### Computed net spin moments per atom for crystals that contain molybdenum

We calculated the net spin moments per atom of 9 crystals that contain molybdenum with PBE, using FLEUR MaX-R8.1, and collected the results in this table. Before these calculations, all structures had been relaxed with PBEsol. Unlike the other columns, the mean atomic mass is simply worked out from each formula.

| crystal | net moment per atom (μB) | mean atomic mass (u) |
|---|---|---|
| Rb2LiMoF6 (Fm-3m) | 0.300 | 38.8 |
| MoSeO4 (Cmmm) | 0.000 | 39.8 |
| MoP (zinc blende) | 0.376 | 63.5 |
| TiCo8Mo3 (P-4m2) | 0.318 | 67.3 |
| MnWMoB2 (Cmmm) | 0.403 | 71.3 |
| FeWMoB2 (Cmmm) | 0.344 | 71.5 |
| FeMo2 (CdI2 type) | 0.818 | 82.6 |
| FeMoBiP (P3m1) | 0.349 | 97.9 |
| CrMoBiSb3 (Pm) | 0.524 | 120.4 |

In most cases, the crystals with a higher mean atomic mass also show a larger net spin moment per atom. Compare FeWMoB2 with MoP. Although the mean atomic mass of FeWMoB2 is higher (71.5 u against 63.5 u), its net spin moment per atom is smaller, at 0.344 μB against 0.376 μB. The same happens with FeMoBiP and MnWMoB2: FeMoBiP has the higher mean atomic mass, 97.9 u versus 71.3 u, while its net spin moment per atom is smaller, 0.349 μB versus 0.403 μB. The mean net spin moment per atom is 0.504 μB across the 3 crystals that contain iron, compared with 0.320 μB across the others. Among these, FeMo2 has the largest net spin moment per atom (0.818 μB) and MoSeO4 has the smallest net spin moment per atom (0.000 μB).